# Lattice parameter c and shear modulus in crystals of space group P422

None of the numbers in this table were measured. They are the lattice parameter c and shear modulus of 8 crystals of space group P422, computed with SevenNet-l3i5 in SevenNet.

\begin{tabular}{lrr}
\hline
crystal & c (Å) & shear modulus (GPa) \\
\hline
Cr8B3C & 4.378 & 124.96 \\
Cr8BC3 & 4.516 & 136.66 \\
Hf8Al3Ga & 5.254 & 34.47 \\
Hf8AlGa3 & 5.282 & 38.69 \\
In8NiCuAg2 & 5.618 & 10.55 \\
TaNbS8 & 6.253 & 29.15 \\
ZrMoS8 & 6.363 & 25.64 \\
ZrMoSe8 & 6.629 & 17.13 \\
\hline
\end{tabular}

No crystal here exceeds Cr8BC3 in shear modulus, which reaches 136.66 GPa, and none falls below In8NiCuAg2, at 10.55 GPa. As a rule of thumb, the shear modulus runs against the lattice parameter c here. A crystal whose lattice parameter c is larger mostly has a shear modulus that is lower. One exception is ZrMoS8. Its lattice parameter c of 6.363 Å is larger than the 5.618 Å of In8NiCuAg2, but its shear modulus, at 25.64 GPa, is higher than that of In8NiCuAg2, at 10.55 GPa.